We calculated the maximum gap near the Fermi level and maximum atomic spin moment of 9 point defects in crystals that contain hafnium. The method was PBE, and the program was GPAW. The results fill the table below.

| crystal | crystal structure | defect | max. gap near the Fermi level (eV) | max. spin moment of an atom (μB) |
|---|---|---|---|---|
| HfSnSe2S2 | C2 | Sb-doped, cell of 30 atoms | 0.6 | 0.087 |
| ZrHf2MoO8 | Amm2 | O vacancy (site 2 of 6), cell of 23 atoms | 1.3 | 1.630 |
| HfSnS4 | I-4 | Ga-doped, cell of 30 atoms | 1.5 | 0.079 |
| Hf2VAlO8 | I-4 | O vacancy (next to 1 Al), cell of 23 atoms | 1.6 | 0.932 |
| Hf2TiVO8 | Pm | Ta-doped, cell of 24 atoms | 2.3 | 1.302 |
| Zr2HfTiO8 | I-42m | H interstitial, cell of 25 atoms | 3.3 | 0.491 |
| HfO2 | P4_2/mnm | Hf vacancy, cell of 23 atoms | 3.8 | 0.412 |
| Zr3HfO8 | Pmm2 | Ta-doped, cell of 24 atoms | 3.8 | 0.627 |
| ZrHfO4 | P-4m2 | F-doped, cell of 24 atoms | 4.2 | 0.221 |

In this set, the maximum gap near the Fermi level does not track the maximum atomic spin moment. The two seem unrelated. Group the crystals by whether they contain zirconium. The 4 that do have a mean maximum gap near the Fermi level of 3.1 eV. The others have 2.0 eV.